### Young's modulus, effective electron mass and band gap of crystals that contain magnesium

The table below lists the Young's modulus, effective electron mass and band gap of 13 crystals that contain magnesium. All values were calculated with r2SCAN in the unnamed code.

\begin{tabular}{lrrr}
\hline
crystal & Young's modulus (GPa) & electron mass (mₑ) & band gap (eV) \\
\hline
Mg2ZnCd2HgTe6 (C2) & 40 & 0.1 & 1.363 \\
Mg2Cd2TeSe3 (P3m1) & 41 & 0.2 & 1.495 \\
Mg2GaAgSe4 (I-42m) & 48 & 0.2 & 2.000 \\
MgCd5SeS5 (P31m) & 47 & 0.2 & 1.841 \\
MgCdSeS (Pmm2) & 47 & 0.2 & 2.170 \\
MgS (wurtzite) & 56 & 0.3 & 4.150 \\
MgGa2O4 (Imma) & 259 & 0.3 & 3.446 \\
Mg2ZnCdO4 (Pm) & 103 & 0.3 & 1.729 \\
Mg2ZnCdO4 (Amm2) & 81 & 0.3 & 2.005 \\
MgSe (rock salt) & 113 & 0.3 & 2.478 \\
CaMgGe (half-Heusler) & 77 & 0.4 & 0.946 \\
Mg2TaSb3O12 (Cmm2) & 265 & 0.5 & 2.711 \\
MgMnF6 (Fm-3m) & 114 & 1.6 & 3.032 \\
\hline
\end{tabular}

In most cases, a larger effective electron mass was accompanied by a higher Young's modulus. A comparison of CaMgGe and MgGa2O4 gave a contrary result: CaMgGe had a larger effective electron mass (0.4 mₑ, against 0.3 mₑ for MgGa2O4), but its Young's modulus was lower (77 GPa, against 259 GPa). For the rest of the table the mean Young's modulus was 65 GPa, whereas for the 4 crystals that contain oxygen it was 177 GPa. Of the crystals in the table, Mg2TaSb3O12 had the highest Young's modulus, at 265 GPa, and Mg2ZnCd2HgTe6 the lowest, at 40 GPa.